This section records the outward shift of the neighbours and maximum shift of a host atom calculated for 13 point defects in crystals that contain oxygen. All values came from SevenNet-l3i5 calculations carried out in SevenNet.

```
crystal	crystal structure	defect	mean outward shift of neighbours (Å)	max. shift of a host atom (Å)
Hf3Ti3N4O6	Cm	Ti-on-Hf antisite (site 2 of 3), cell of 48 atoms	-0.067	0.094
GaCuO2	P6_3/mmc	Ga vacancy, cell of 31 atoms	0.114	0.188
YTaO4	P2/c	Y vacancy, cell of 23 atoms	0.257	0.794
K2TaNbO6	Pm	O vacancy (site 1 of 5), cell of 29 atoms	0.116	0.216
WMoO6	P4mm	W-on-Mo antisite, cell of 32 atoms	0.007	0.018
YScB2O6	R-3	B vacancy, cell of 39 atoms	0.087	0.474
TaNb3O8	Cmmm	Nb vacancy (site 1 of 2), cell of 23 atoms	0.157	0.323
HfTiO4	Pc	Hf vacancy, cell of 23 atoms	0.245	0.627
BiSbO4	C2/c	Sb-on-Bi antisite, cell of 36 atoms	-0.028	0.079
MgZnO2	R-3m	O vacancy, cell of 63 atoms	-0.046	0.192
MgCdSn2O6	Cm	Sn vacancy (site 2 of 2), cell of 29 atoms	0.279	0.423
NaCNO	R3m	Na vacancy, cell of 31 atoms	0.245	0.413
Cu2O	Pn-3m	Cu vacancy, cell of 23 atoms	-0.278	0.278
```

The maximum shift of a host atom and the outward shift of the neighbours generally rose together: a larger maximum shift of a host atom mostly went with a larger outward shift of the neighbours. One exception was the Cu vacancy in Cu2O, whose maximum shift of a host atom of 0.278 Å was larger than the 0.018 Å of the W-on-Mo antisite in WMoO6, while its outward shift of the neighbours, -0.278 Å, was smaller than that of the W-on-Mo antisite in WMoO6, 0.007 Å. No crystal in the table exceeded the Y vacancy in YTaO4 in maximum shift of a host atom (0.794 Å), and none fell below the W-on-Mo antisite in WMoO6 (0.018 Å).